The 16 crystals that contain nitrogen in the table come with their longitudinal speed of sound and Poisson's ratio. These are PET-OMat-S+D3(BJ) results from UPET 0.3.1.

```
crystal	longitudinal speed of sound (km/s)	Poisson's ratio
Zr3Si3N8 (P-6)	5.66	0.4034
ScInN2 (R3m)	6.12	0.3443
Zr2TiZn3N6 (P31m)	6.73	0.3349
Zr3Si3N8 (Imm2)	6.96	0.3338
Ge2SnN4 (P2_1/m)	6.56	0.3250
ScAl2GaIn2N6 (Cm)	6.95	0.3016
Zr3Si6Ge3N16 (P1)	7.68	0.2998
Zr3Si3N8 (R3)	7.27	0.2891
MgZnIn2Si2N6 (P1)	7.20	0.2748
SiGe5N8 (I-4)	8.00	0.2725
YScInN3 (P3m1)	7.02	0.2586
GaIn2N3 (Immm)	6.29	0.2556
Sc2AlIn3N6 (P2/m)	7.11	0.2498
Sc6GaIn2N9 (P-31m)	7.95	0.2497
Sc5AlGaN7 (Cm)	9.16	0.2287
ScAl2Ga2N5 (P1)	8.81	0.2198
```

On the whole, the longitudinal speed of sound is lower in crystals whose Poisson's ratio is higher. Zr3Si6Ge3N16 and GaIn2N3 go against this tendency. Zr3Si6Ge3N16 has the higher Poisson's ratio (0.2998 against 0.2556), but its longitudinal speed of sound is higher (7.68 km/s against 6.29 km/s). The mean Poisson's ratio is 0.3322 for the 5 crystals that contain zirconium. It is 0.2709 for all other entries. The Poisson's ratio ranges from 0.2198 for ScAl2Ga2N5 to 0.4034 for Zr3Si3N8 (P-6).